Here we have 11 crystals of space group P-4m2 that contain selenium, and for each one the table lists the density, band gap and lattice parameter a, all calculated with PBE in CP2K 2026.2.

```
crystal     density (g/cm³)  band gap (eV)  a (Å)
Hf2SiGeSe2              9.1           0.00  3.677
LuTaSe4                 7.7           0.00  4.590
Hg2TeSe                 7.4           0.00  4.585
ZrHf2NbSe8              6.9           0.00  4.603
HfSnSe4                 6.6           0.00  4.613
HfSiSe4                 6.2           0.00  4.449
ZnCdSe2                 5.2           0.67  4.215
MgCu2Se2                5.0           0.00  4.377
Zn2SeS                  4.6           1.44  3.959
MgMnSe2                 3.7           2.06  4.213
Mg4Te3Se                3.5           1.90  4.558
```

There's a trend here: go to a higher density and the band gap tends to be smaller. Take ZnCdSe2 and MgCu2Se2, though. The density of ZnCdSe2 is higher, 5.2 g/cm³ to 5.0 g/cm³, but its band gap, at 0.67 eV, is larger than the 0.00 eV of MgCu2Se2.